What the table holds is the density and volume per atom of 15 elemental crystals, and every value comes from a PBE+TS calculation run in VASP 6.6.1.

| crystal | structure | density (g/cm³) | volume per atom (Å³) |
|---|---|---|---|
| Cu | Cmcm | 8.9 | 11.86 |
| Mg | hcp | 2.0 | 20.45 |
| Os | hcp | 22.9 | 13.77 |
| Te | P4/nmm | 5.8 | 36.72 |
| W | bcc | 19.9 | 15.34 |
| Ni | fcc | 9.7 | 10.03 |
| Ge | diamond | 5.1 | 23.49 |
| Zr | bcc | 7.6 | 19.94 |
| Al | fcc | 3.0 | 15.10 |
| Au | fcc | 18.8 | 17.37 |
| Nb | bcc | 9.4 | 16.45 |
| Cu | fcc | 9.5 | 11.14 |
| B | Pm-3m | 2.8 | 6.43 |
| Te | R-3m | 6.6 | 32.02 |
| C | P6_3/mmc | 3.6 | 5.61 |

As for volume per atom and density, I can't see a clear link between them in these numbers. Density is the mean atomic mass divided by the volume per atom. With the mass in u and the volume in Å³, multiply by 1.6605 to get g/cm³. Of all the crystals here, Te (P4/nmm) gives the largest volume per atom, 36.72 Å³, and C the smallest volume per atom, 5.61 Å³. In volume per atom, W and Al are almost level, 15.34 Å³ against 15.10 Å³. In density they are clearly apart, 19.9 g/cm³ against 3.0 g/cm³.